Computed formation energy and c-axis Drude plasma energy for a set of crystals of space group P4/mmm

Listed: formation energy and c-axis Drude plasma energy of 6 crystals of space group P4/mmm. All values were calculated with PBE in VASP 6.6.1.

```
crystal,formation energy (eV/atom),c-axis Drude plasma energy (eV)
MnNi,-0.043,6.226
In3Au,-0.073,7.569
TaNbRu2,-0.276,5.435
TiAl2Co,-0.493,4.511
Fe2PdPt,-0.147,5.578
PdRu,0.269,7.828
```

The formation energy of PdRu, 0.269 eV/atom, is the highest formation energy in the table. At the other end stands TiAl2Co with −0.493 eV/atom. A higher formation energy tends to go with a higher c-axis Drude plasma energy, though not in every case. MnNi and In3Au run against this. MnNi has the higher formation energy (−0.043 eV/atom against −0.073 eV/atom), but its c-axis Drude plasma energy, 6.226 eV, is lower than the 7.569 eV of In3Au.